Computed band gap on the k-point mesh and volume per atom of crystals of space group C2/m

The band gap on the k-point mesh and volume per atom given here for 15 crystals of space group C2/m were obtained by calculation, using PBE+U as implemented in VASP. A gap below 0.1 eV counts as zero.

| crystal | gap on the k-point mesh (eV) | volume per atom (Å³) |
|---|---|---|
| Li2Pr2Cr3O10 | 0.66 | 11.13 |
| Na2Co2SeO6 | 1.28 | 11.74 |
| Ti7Cr2Ag2O19 | 0.00 | 12.04 |
| SrLu2Mn2O7 | 0.00 | 12.31 |
| V3MnFeO10 | 0.69 | 12.31 |
| Sr2MgMn2F10 | 3.75 | 13.88 |
| KNaCoF5 | 2.31 | 14.42 |
| Na2Co3PdO6 | 1.06 | 14.53 |
| Hf2NiAgF11 | 3.02 | 14.87 |
| Gd2Y6Rh5C12 | 0.00 | 14.91 |
| Sr2MnP2O8 | 3.08 | 15.20 |
| RbLaNiO3 | 2.65 | 16.75 |
| Cs2V3CuF12 | 0.00 | 17.03 |
| Rb2K2Mn3O6 | 0.00 | 20.30 |
| Eu2In2S3O2 | 0.00 | 21.34 |

The volume per atom does not follow the band gap on the k-point mesh in any clear way here.